Below are density and volume per atom for 17 crystals that contain nitrogen. The values were computed with MACE-MPA-0, using MACE. Mean atomic mass is fixed by the formula and is not a calculated quantity.

```
crystal	structure	mean atomic mass (u)	density (g/cm³)	volume per atom (Å³)
Ti2NbVN4	R3m	37	6.4	9.7
TiMoN2	R-3m	43	7.2	9.9
ZrSi3Ge2N8	C2/m	31	5.1	10.0
Nb2V2CN3	Imm2	43	7.0	10.1
NbMoN2	P-6m2	54	8.5	10.5
TaNb4VC2N4	Cm	57	8.7	10.8
ZrTiN2	P3m1	42	6.4	10.9
TaNb2N3	P-62m	68	10.4	10.9
Zr2TiMo2N5	R-3m	49	7.4	11.1
YGa2In3N6	P3m1	55	7.4	12.3
ScInN2	P4/nmm	47	6.3	12.3
Zr4CN3	Cmmm	52	7.0	12.4
Al3PN2	Imm2	23	2.9	13.2
Si2GeSn3N8	Pm	43	5.1	13.8
MgSnN2	I-42d	43	4.9	14.4
Li2Cd2PN	R3m	47	4.9	16.0
AlGa2InP3N	Cm	49	4.2	19.3
```

As a tendency, density is higher in crystals whose mean atomic mass is higher. The tendency does not hold for AlGa2InP3N and Ti2NbVN4. Although the mean atomic mass of AlGa2InP3N (49 u) is higher than that of Ti2NbVN4 (37 u), its density (4.2 g/cm³) is lower than that of Ti2NbVN4 (6.4 g/cm³). Larger volume per atom makes AlGa2InP3N less dense than Ti2NbVN4: 19.3 Å³ against 9.7 Å³. This outweighs the heavier atoms of AlGa2InP3N, since density is mean atomic mass over volume per atom. Compared with ZrTiN2, Li2Cd2PN too has the higher mean atomic mass (47 u against 42 u) but a density that is lower (4.9 g/cm³ against 6.4 g/cm³). The density of Li2Cd2PN is below that of ZrTiN2 while its mean atomic mass is higher. Density is mean atomic mass divided by volume per atom, and the atoms of Li2Cd2PN take up more room (16.0 Å³ against 10.9 Å³). Calculations of this kind do not determine which crystals can be made. Some of those listed exist only on paper.